The table below lists the electron affinity, effective hole mass, ionisation energy and mean nearest-neighbour distance of 12 sheets that contain sulfur. I calculated all values with rev-vdW-DF2 in VASP.

```
crystal            form  electron affinity (eV)  hole mass (mₑ)  ionisation energy (eV)  mean nearest-neighbour distance (Å)
ZrS2           3 layers                   5.559           0.271                    6.55                                2.566
ZrHfSn2S8  single layer                   5.497           0.360                    6.76                                2.541
GeSnS2     single layer                   4.008           0.405                    5.02                                2.500
Hf2SnS6    single layer                   5.662           0.410                    6.70                                2.524
Sn2SeS3    single layer                   5.511           0.466                    6.35                                2.614
GeSnSeS        2 layers                   4.005           0.482                    4.88                                2.554
SnPS3          3 layers                   4.314           0.564                    5.86                                2.225
MoS2           3 layers                   4.515           0.881                    5.60                                2.409
Sc2Ge2S5   single layer                   5.184           1.179                    6.24                                2.598
GeS            3 layers                   3.741           1.881                    5.11                                2.445
Sb2S3          3 layers                   5.395           2.932                    5.79                                2.723
InS            3 layers                   5.093           3.441                    6.17                                2.542
```

Of all the crystals here, Hf2SnS6 has the largest electron affinity (5.662 eV), while GeS has the smallest (3.741 eV). Crystals with a larger electron affinity mostly have a higher ionisation energy as well. Compare ZrS2 with ZrHfSn2S8. Although ZrS2 has the larger electron affinity, 5.559 eV against 5.497 eV, its ionisation energy of 6.55 eV is lower than that of ZrHfSn2S8, 6.76 eV. Another case I want to point out involves Sb2S3 and InS. I obtain an electron affinity of 5.395 eV for Sb2S3 and 5.093 eV for InS, so Sb2S3 has the larger electron affinity. The ionisation energy of Sb2S3, however, is lower, with 5.79 eV for Sb2S3 against 6.17 eV for InS. The 4 crystals that contain germanium have a mean electron affinity of 4.234 eV, the others one of 5.193 eV.